# Crystals of space group P-3m1: mean nearest-neighbour distance, density and formation energy

13 crystals of space group P-3m1 with their mean nearest-neighbour distance, density and formation energy, calculated with PBEsol in VASP.

| crystal | mean nearest-neighbour distance (Å) | density (g/cm³) | formation energy (eV/atom) |
|---|---|---|---|
| Sr3TiNb2O9 | 2.145 | 5.630 | -3.0945 |
| Ta3Nb3C2N4 | 2.180 | 11.673 | -0.9606 |
| ZnCu5O6 | 2.094 | 7.178 | -0.6335 |
| LaAl2Ge2 | 2.662 | 5.105 | -0.4974 |
| HfRuN2 | 2.145 | 11.858 | -0.4906 |
| ZnAl2Pt | 2.532 | 7.546 | -0.4359 |
| Pt2Ge3 | 2.559 | 11.491 | -0.2506 |
| Al2SbAs | 2.699 | 5.068 | -0.1060 |
| Ti3Fe6Sn2C | 2.295 | 8.322 | -0.0474 |
| AlAg | 2.737 | 6.864 | -0.0419 |
| SrSi2Pb2 | 2.900 | 6.633 | -0.0166 |
| SiGe2 | 2.396 | 4.410 | 0.0091 |
| ZrTi | 2.904 | 5.907 | 0.0520 |

ZrTi has the highest formation energy (0.0520 eV/atom), and Sr3TiNb2O9 has the lowest formation energy (-3.0945 eV/atom). Where mean nearest-neighbour distance is larger, formation energy is mostly higher as well. For LaAl2Ge2 the mean nearest-neighbour distance is larger than for Ti3Fe6Sn2C (2.662 Å, 2.295 Å), but the formation energy is lower (-0.4974 eV/atom, -0.0474 eV/atom).